### Films that contain bismuth, mean nearest-neighbour distance, surface energy and work function

This table holds the calculated mean nearest-neighbour distance, surface energy and work function of 20 films that contain bismuth. The calculations were done in VASP at the PBEsol level.

```
crystal	crystal structure	film	mean nearest-neighbour distance (Å)	surface energy (J/m²)	work function (eV)
Ba2BiSb2(001)	Immm	5.0 Å	3.306	0.73	1.712
BaSrBi(100)	Imm2	10.3 Å	3.424	0.40	2.365
NaBi3(0001)	P6_3/mmc	5.6 Å	3.332	0.33	3.632
LaBi(001)	rock salt	9.8 Å	3.230	0.54	3.641
Lu3NiPt2Bi3(010)	Imm2	13.7 Å	2.732	1.21	3.700
Ba2Bi3(010)	Immm	7.8 Å	3.288	0.55	3.893
PbBi(110)	P4/mmm	12.2 Å	3.373	0.42	3.951
InAgBi(100)	Imm2	4.8 Å	2.967	0.53	3.976
CuBi(10-10)	NiAs type	11.3 Å	2.627	0.59	4.062
LuBi(001)	rock salt	15.3 Å	3.025	0.59	4.077
Ni2BiAs(11-20)	P-6m2	3.8 Å	2.359	0.63	4.123
GeBiTe2(110)	P2/m	12.3 Å	2.867	0.10	4.136
InNi3Bi(11-20)	P-6m2	4.3 Å	2.497	0.87	4.141
FeBiI(100)	Pmn2_1	9.3 Å	2.541	0.53	4.159
CuBi2(101)	I4/mcm	6.6 Å	2.712	0.40	4.182
BiSb(001)	P2/c	9.6 Å	2.925	0.33	4.321
GaInBi2(001)	P-4m2	14.4 Å	2.999	0.30	4.337
InNi2Bi(100)	Pmn2_1	6.0 Å	2.549	1.09	4.464
Ni2AuBi(110)	Heusler	8.9 Å	2.612	0.79	4.529
InNi2AuBi(11-20)	P3m1	6.5 Å	2.585	1.05	4.534
```

The largest work function in the table belongs to InNi2AuBi(11-20), with 4.534 eV, and the smallest to Ba2BiSb2(001), with 1.712 eV. Crystals with a larger work function mostly have a smaller mean nearest-neighbour distance. An exception: GaInBi2(001) has a work function of 4.337 eV and CuBi(10-10) one of 4.062 eV, so the work function of GaInBi2(001) is larger. Even so, the mean nearest-neighbour distance of GaInBi2(001) (2.999 Å) is larger than that of CuBi(10-10) (2.627 Å). The work function is almost equal for LuBi(001) (4.077 eV) and Ni2BiAs(11-20) (4.123 eV). Their mean nearest-neighbour distance differs clearly, with 3.025 Å against 2.359 Å.